The table lists the work function and density of states near the Fermi level of 9 films with (110) faces that contain silver, calculated with PBEsol in GPAW.

| crystal | crystal structure | film | work function (eV) | DOS within 0.2 eV of the Fermi level (states/eV per atom) |
|---|---|---|---|---|
| Li4Cd2AgAu(110) | – | 9 Å, Au at the surface | 3.8 | 0.494 |
| Li4Cd2AgHg(110) | – | 9 Å, Hg at the surface | 3.9 | 0.420 |
| ZnAl2AgPd2(110) | – | 8 Å, Ag at the surface | 4.4 | 0.420 |
| CoAg(110) | P4/nmm | 7.7 Å | 4.6 | 0.631 |
| TiTaAl2Ag4(110) | – | 8 Å, Ta at the surface | 4.6 | 0.650 |
| TiAg2Au(110) | P4/mmm | 7.1 Å | 4.6 | 0.854 |
| AgW2(110) | – | 13 Å, Ag at the surface | 4.6 | 0.638 |
| AgIrRu2(110) | – | 8 Å, Ag at the surface | 5.0 | 1.221 |
| AgPdRh2(110) | – | 8 Å, Ag at the surface | 5.0 | 1.673 |

As a tendency, the work function is larger in those crystals whose density of states near the Fermi level is higher. Li4Cd2AgAu(110) and ZnAl2AgPd2(110) depart from this pattern. The density of states near the Fermi level is higher for Li4Cd2AgAu(110) (0.494 states/eV per atom) than for ZnAl2AgPd2(110) (0.420 states/eV per atom), yet the work function of Li4Cd2AgAu(110), at 3.8 eV, is smaller than the 4.4 eV found for ZnAl2AgPd2(110).